This table lists the formation energy and mean nearest-neighbour distance of 12 crystals of space group P6/mmm, calculated with SevenNet-l3i5 in SevenNet.

| crystal | formation energy (eV/atom) | mean nearest-neighbour distance (Å) |
|---|---|---|
| FeSi | −0.428 | 2.39 |
| FeGe | −0.172 | 2.48 |
| Na3N | 0.231 | 2.48 |
| NaRu3Si2 | −0.129 | 2.55 |
| CaCu5 | −0.121 | 2.57 |
| LaCu5 | −0.171 | 2.61 |
| FeNiSn2 | −0.170 | 2.66 |
| FeSn | −0.041 | 2.67 |
| YRh5 | −0.305 | 2.70 |
| BaP2 | −0.694 | 2.75 |
| RhPb | −0.102 | 2.82 |
| BaAu5 | −0.354 | 2.93 |

Na3N shows the highest formation energy in the set, 0.231 eV/atom, while BaP2 shows the lowest, −0.694 eV/atom. The mean nearest-neighbour distance does not follow the formation energy in any evident way within this set. Moving down the group gives a formation energy that increases without exception: FeSi −0.428 eV/atom, FeGe −0.172 eV/atom, FeSn −0.041 eV/atom.